Comparing shear modulus, mean nearest-neighbour distance, bulk modulus and formation energy among crystals of space group Cm

For 15 crystals of space group Cm, the shear modulus, mean nearest-neighbour distance, bulk modulus and formation energy were computed with SevenNet-0. The program used was SevenNet. The table summarises the results.

\begin{tabular}{lrrrr}
\hline
crystal & shear modulus (GPa) & mean nearest-neighbour distance (Å) & bulk modulus (GPa) & formation energy (eV/atom) \\
\hline
Al3Ga3In2N8 & 83 & 1.9501 & 174.49 & -0.6549 \\
TaWMoSi6 & 64 & 2.6310 & 199.62 & -0.4603 \\
Sc2AlGaSiO8 & 60 & 1.8821 & 151.27 & -2.7904 \\
ZnIn4SiN6 & 56 & 1.9670 & 132.35 & -0.1878 \\
NiCu2Ir & 53 & 2.5312 & 188.98 & 0.0717 \\
Si6GeC3 & 45 & 1.8915 & 108.51 & 0.3007 \\
TaNbAs2P2 & 43 & 2.5408 & 141.62 & -0.5639 \\
MgZn5O6 & 41 & 1.9981 & 130.87 & -1.6725 \\
FeCoPd4 & 35 & 2.5948 & 152.24 & 0.0127 \\
Al2Ga3InAs2N4 & 29 & 2.0496 & 79.88 & -0.3057 \\
Nb3SbO10 & 28 & 1.9238 & 89.84 & -2.1867 \\
Al2Se2S & 18 & 2.3425 & 26.78 & -0.9231 \\
AlIn3Sb2P2 & 16 & 2.5807 & 46.37 & -0.1793 \\
K2Na5AgSe4 & 12 & 2.9245 & 21.67 & -0.9609 \\
Ge6TeSe5 & 11 & 2.6618 & 28.47 & -0.2185 \\
\hline
\end{tabular}

- In most cases, a crystal whose bulk modulus is higher also has a shear modulus that is higher.
- The trend does not hold for FeCoPd4 and ZnIn4SiN6. Although the bulk modulus of FeCoPd4 is higher (152.24 GPa compared with 132.35 GPa), its shear modulus of 35 GPa is lower than the 56 GPa of ZnIn4SiN6.
- The same kind of deviation appears for NiCu2Ir and Sc2AlGaSiO8. The bulk modulus is higher for NiCu2Ir (188.98 GPa) than for Sc2AlGaSiO8 (151.27 GPa), and yet NiCu2Ir has the lower shear modulus, 53 GPa compared with 60 GPa.
- Averaged over the 3 crystals that contain selenium, the shear modulus comes to 14 GPa, compared with 46 GPa for the others.
- Among these crystals, the shear modulus is highest for Al3Ga3In2N8 and lowest for Ge6TeSe5, with values of 83 GPa and 11 GPa respectively.